Calculations with PET-OMat-S in UPET supply the surface energy and mean nearest-neighbour distance of 16 films with (10-10) faces that contain palladium, and these values make up the table below.

```
crystal             crystal structure    film  surface energy (J/m²)  mean nearest-neighbour distance (Å)
NiPdSi(10-10)                   P-62m  15.9 Å                   1.67                                2.356
PdPtSi(10-10)                   P-62m  11.2 Å                   1.50                                2.430
Co2Pd(10-10)                 P6_3/mmc  14.5 Å                   1.91                                2.441
Pd6Si2Ge(10-10)                 P-62m  17.0 Å                   1.33                                2.453
Fe3Co3NiPd2(10-10)               P31m  11.5 Å                   1.90                                2.459
CoPd(10-10)                      R-3m   5.3 Å                   1.70                                2.482
NiPd(10-10)                      R-3m   6.1 Å                   1.66                                2.497
TiPdGe(10-10)                   P-62m   9.6 Å                   1.56                                2.558
FePd(10-10)                 NiAs type   9.2 Å                   1.53                                2.589
CoPdSn2(10-10)                  P-3m1  10.2 Å                   0.95                                2.596
NiPd5(10-10)                    P-3m1   9.6 Å                   1.50                                2.632
NiPdBi2(10-10)                  P-3m1   3.7 Å                   0.57                                2.691
Pd(10-10)                         hcp  11.8 Å                   1.28                                2.731
PdTe(10-10)                 NiAs type   7.2 Å                   0.33                                2.744
AuPdSn2(10-10)                  P-3m1  10.8 Å                   0.55                                2.750
PdPt2Sn6(10-10)                 P-3m1  15.7 Å                   0.59                                2.780
```

The surface energy ranges from 0.33 J/m² for PdTe(10-10) to 1.91 J/m² for Co2Pd(10-10). A higher surface energy is generally accompanied by a smaller mean nearest-neighbour distance in this table. The tendency does not hold in every case. Compare CoPd(10-10) and PdPtSi(10-10): the former has the higher surface energy (1.70 J/m² against 1.50 J/m²), but its mean nearest-neighbour distance is larger (2.482 Å against 2.430 Å). The tendency also fails for TiPdGe(10-10) compared with Pd6Si2Ge(10-10). The surface energy of TiPdGe(10-10) is higher, 1.56 J/m² as opposed to 1.33 J/m², yet TiPdGe(10-10) has the larger mean nearest-neighbour distance, 2.558 Å as against 2.453 Å. Averaged over the 3 crystals that contain tin, the surface energy is 0.70 J/m². For the remaining crystals the mean is 1.42 J/m².